For 9 crystals that contain silicon, I calculated the density and mean nearest-neighbour distance with PET-MAD-S 1.6+D3(BJ), using UPET 0.3.1. The values are collected below. The mean atomic mass requires no calculation beyond the formula itself.

```
crystal       structure  mean atomic mass (u)  density (g/cm³)  mean nearest-neighbour distance (Å)
Mg2Si      antifluorite                  25.6            2.045                               2.7245
SiO2           P4_12_12                  20.0            2.429                               1.6126
LaScSi2O7            C2                  32.0            4.214                               1.7290
Zr2SiGeO8          Pmmm                  34.3            5.261                               1.9147
Si3Sn3N8             C2                  39.5            5.470                               1.7927
MgAu2SiS4        Pmn2_1                  71.8            5.687                               2.2225
Si3PbC4            P3m1                  42.4            5.838                               1.9135
HfSiO4         I4_1/amd                  45.1            6.987                               1.7020
Hg6Si2O7           C2/m                  91.4            9.167                               1.8411
```

Within this table, knowing the mean nearest-neighbour distance of a crystal tells one little about its mean atomic mass.